Ionisation energy, electron affinity and minimum direct gap of films with (11-20) faces that contain germanium, calculated values

The following table holds 8 films with (11-20) faces that contain germanium together with their ionisation energy, electron affinity and minimum direct gap, all calculated by me with r2SCAN in GPAW. All structures were first relaxed with PBE, and I used them as they were.

| crystal | crystal structure | film | ionisation energy (eV) | electron affinity (eV) | minimum direct gap (eV) |
|---|---|---|---|---|---|
| BeGeAsP(11-20) | R3m | 9.5 Å | 5.23 | 5.011 | 0.2 |
| Ge(11-20) | R-3 | 17.5 Å, H-capped | 4.34 | 4.184 | 0.3 |
| Ge2SnTe3(11-20) | – | 13 Å, Sn at the surface | 4.21 | 3.889 | 0.3 |
| Ge2PbTe3(11-20) | – | 13 Å, Pb at the surface | 4.26 | 3.584 | 0.7 |
| GeTe(11-20) | R3m | 16.9 Å | 4.91 | 4.102 | 0.8 |
| CdGe2Te3(11-20) | – | 13 Å, Cd at the surface | 4.80 | 4.155 | 1.1 |
| SiGe3(11-20) | P3m1 | 10.0 Å, H-capped | 4.72 | 3.355 | 1.5 |
| SiGe(11-20) | wurtzite | 7.9 Å, H-capped | 4.96 | 2.986 | 2.4 |

Crystals with a larger electron affinity mostly have a smaller minimum direct gap. Not every pair follows this. For CdGe2Te3(11-20) the electron affinity is 4.155 eV and for Ge2SnTe3(11-20) it is 3.889 eV, so CdGe2Te3(11-20) has the larger electron affinity, yet the minimum direct gap of CdGe2Te3(11-20), 1.1 eV, is larger than that of Ge2SnTe3(11-20), 0.3 eV. I find the largest minimum direct gap for SiGe(11-20) (2.4 eV) and the smallest for BeGeAsP(11-20) (0.2 eV).